The volume per atom and lattice parameter c reported here for 12 crystals with the wurtzite structure are calculated values. I obtained them with PBE+D4, as implemented in CP2K 2026.2, and list them in the table.

```
crystal  volume per atom (Å³)   c (Å)
GaBi                     32.2  7.3960
AuSe                     25.0  7.1542
AlSb                     29.1  7.1494
CdSe                     28.9  7.0991
InP                      25.8  6.8493
GaP                      20.2  6.3384
AlP                      20.3  6.3245
CuCl                     19.2  6.2693
InN                      15.9  5.7736
BP                       11.4  5.2459
SiC                      10.3  5.0382
AlN                      10.3  4.9639
```

I observe a general tendency for the lattice parameter c to be larger in crystals whose volume per atom is larger, with some exceptions. An exception is CdSe: its volume per atom of 28.9 Å³ is larger than that of AuSe (25.0 Å³), but its lattice parameter c is smaller, 7.0991 Å compared with 7.1542 Å.